## Density of states near the Fermi level and maximum atomic spin moment of point defects in crystals that contain copper

This page collects density of states near the Fermi level and maximum atomic spin moment for 7 point defects in crystals that contain copper. All values come from LDA calculations in GPAW 26.7.0. We relax the crystal structures with PBEsol before these calculations.

<table>
<tr><th>crystal</th><th>crystal structure</th><th>defect</th><th>DOS within 0.4 eV of the Fermi level (states/eV per atom)</th><th>max. spin moment of an atom (μB)</th></tr>
<tr><td>Cu</td><td>fcc</td><td>Mn-doped, cell of 27 atoms</td><td>0.3</td><td>3.28</td></tr>
<tr><td>Mn3CuAs2</td><td>P4mm</td><td>25% P</td><td>0.7</td><td>2.93</td></tr>
<tr><td>Cu3Pt</td><td>Cu3Au type</td><td>25% Fe</td><td>0.5</td><td>2.66</td></tr>
<tr><td>CoCu2Pt3</td><td>P3m1</td><td>16.7% Ir</td><td>0.9</td><td>1.77</td></tr>
<tr><td>Co3Cu2</td><td>P-3m1</td><td>16.7% Ru</td><td>0.9</td><td>1.58</td></tr>
<tr><td>SrTiCuH6</td><td>F-43m</td><td>Cu vacancy, cell of 35 atoms</td><td>0.6</td><td>0.55</td></tr>
<tr><td>NiCu</td><td>R-3m</td><td>25% Au</td><td>1.3</td><td>0.13</td></tr>
</table>

- For maximum atomic spin moment, the values run between 0.13 μB for NiCu with 25% Au and 3.28 μB for Mn-doped Cu.
- In most cases, a higher density of states near the Fermi level goes together with a smaller maximum atomic spin moment.
- Compare CoCu2Pt3 with 16.7% Ir with the Cu vacancy in SrTiCuH6: CoCu2Pt3 with 16.7% Ir has the higher density of states near the Fermi level, 0.9 states/eV per atom against 0.6 states/eV per atom, while its maximum atomic spin moment of 1.77 μB is larger than the 0.55 μB of the Cu vacancy in SrTiCuH6.